Computed volume per atom and density of crystals that contain arsenic

The data cover 7 crystals that contain arsenic. Their volume per atom and density were computed in VASP 6.6.1 at the AM05 level. No calculation was needed for the mean atomic mass. The formula determines it.

| crystal | volume per atom (Å³) | mean atomic mass (u) | density (g/cm³) |
|---|---|---|---|
| GeBiAsTe4 (I-4m2) | 29.70 | 123.8 | 6.9 |
| WAs2 (C2/m) | 16.53 | 111.2 | 11.2 |
| GaAs (zinc blende) | 22.77 | 72.3 | 5.3 |
| Nb2AsC (P6_3/mmc) | 14.11 | 68.2 | 8.0 |
| AlGaAsN (Pmm2) | 16.03 | 46.4 | 4.8 |
| Al2AsP (P-4m2) | 21.72 | 40.0 | 3.1 |
| Al5AsP4 (Cm) | 20.99 | 33.4 | 2.6 |

The density mostly rises with the mean atomic mass. Crystals with a higher mean atomic mass usually show a higher density. Against the trend, the density of GeBiAsTe4 is lower than that of WAs2, at 6.9 g/cm³ against 11.2 g/cm³. This holds although the mean atomic mass of GeBiAsTe4 is higher, at 123.8 u against 111.2 u. Density is mean atomic mass over volume per atom. GeBiAsTe4 has heavier atoms than WAs2. Its volume per atom is larger, at 29.70 Å³ against 16.53 Å³. This outweighs the mass, so GeBiAsTe4 is less dense. The density ranges from 2.6 g/cm³ for Al5AsP4 to 11.2 g/cm³ for WAs2. The 3 crystals that contain aluminium have a mean density of 3.5 g/cm³. The other crystals have a mean of 7.8 g/cm³.